Computed minimum direct gaps in crystals that contain silver

The table below lists the minimum direct gaps of 13 crystals that contain silver, which I calculated with WC in Elk. For the structures I relied on a prior relaxation with PBEsol, a separate method from the one behind these numbers. One column differs from the others: the mean atomic mass is given by the formula, not by the calculations.

| crystal | structure | mean atomic mass (u) | minimum direct gap (eV) |
|---|---|---|---|
| K2AgCl3 | P-3m1 | 48.7 | 2.7 |
| NaAgCl2 | P4/mmm | 50.4 | 3.3 |
| NaAgCl2 | P-3m1 | 50.4 | 1.5 |
| AgH | wurtzite | 54.4 | 2.0 |
| Ag2PtF6 | P-3m1 | 58.3 | 1.9 |
| YAgSO | Pmm2 | 61.2 | 1.1 |
| NbAg3S4 | P-43m | 68.1 | 2.0 |
| Cs2AgSbCl6 | Fm-3m | 70.8 | 2.3 |
| K2AgBr3 | P-3m1 | 71.0 | 2.4 |
| AgCl | rock salt | 71.7 | 3.0 |
| LaAgNCl | R3m | 74.1 | 2.2 |
| AgBr | rock salt | 93.9 | 2.5 |
| K2AgI3 | P-3m1 | 94.5 | 2.4 |

If we sort the table by minimum direct gap, YAgSO comes at one end with 1.1 eV and NaAgCl2 (P4/mmm) at the other with 3.3 eV. In this set, the minimum direct gap and the mean atomic mass appear to vary independently of each other.